Crystals of space group I-4 compared by effective electron mass, static permittivity and formation energy

This entry collects the effective electron mass, static permittivity and formation energy of 9 crystals of space group I-4. All values come from r2SCAN calculations run in the unnamed code.

| crystal | electron mass (mₑ) | static relative permittivity | formation energy (eV/atom) |
|---|---|---|---|
| GaPO4 | 0.54 | 4.45 | −2.3061 |
| CaMgAlAgS4 | 0.28 | 7.12 | −1.4230 |
| Mg2SiGeN4 | 0.38 | 8.56 | −1.0189 |
| MgZnGaAgS4 | 0.22 | 8.04 | −0.9896 |
| BeCd4Se5 | 0.13 | 9.95 | −0.7801 |
| Ga2CdSe4 | 0.17 | 9.84 | −0.7503 |
| GaCuSiSe4 | 0.22 | 9.76 | −0.5456 |
| ZnBeGe2N4 | 0.26 | 9.71 | −0.5117 |
| Cd2SiGeP4 | 0.26 | 12.68 | −0.2306 |

On the whole, the effective electron mass runs against the static permittivity. Where the static permittivity is higher, the effective electron mass is usually smaller. Not every pair follows it, however. For ZnBeGe2N4 the static permittivity is 9.71 and for MgZnGaAgS4 it is 8.04, so ZnBeGe2N4 has the higher static permittivity, but its effective electron mass of 0.26 mₑ is larger than the 0.22 mₑ found for MgZnGaAgS4. The same pattern is broken again by Cd2SiGeP4 and Ga2CdSe4. Here Cd2SiGeP4 shows the higher static permittivity (12.68, while Ga2CdSe4 has 9.84), and still the effective electron mass of Cd2SiGeP4, 0.26 mₑ, is larger than the 0.17 mₑ of Ga2CdSe4.